We look at 11 crystals of two elements in this table. The bulk modulus and density were calculated with PET-OMat-S, using UPET.

| crystal | bulk modulus (GPa) | density (g/cm³) |
|---|---|---|
| Na3Au (Fm-3m) | 19 | 4.4 |
| MgTe (zinc blende) | 30 | 3.7 |
| PbS (rock salt) | 49 | 7.3 |
| Al3Fe5 (Cmmm) | 138 | 6.4 |
| InNi3 (Pmmm) | 151 | 9.2 |
| Fe4Ni (I4/m) | 158 | 8.1 |
| TaAs (WC type) | 168 | 12.1 |
| Ti3Mo4 (C2/m) | 178 | 7.9 |
| NiPd (P4/nmm) | 179 | 10.5 |
| NbMo (P4/nmm) | 209 | 9.3 |
| NiW3 (Cu3Au type) | 282 | 17.0 |

In most cases a higher bulk modulus goes with a higher density. Ti3Mo4 and InNi3 break the pattern. Ti3Mo4 has the higher bulk modulus, at 178 GPa against 151 GPa. Its density, 7.9 g/cm³, is lower than the 9.2 g/cm³ of InNi3. The bulk modulus spans a range from 19 GPa for Na3Au to 282 GPa for NiW3. Among the crystals that contain nickel, 4 in all, the mean bulk modulus is 192 GPa. Among the others it is 113 GPa.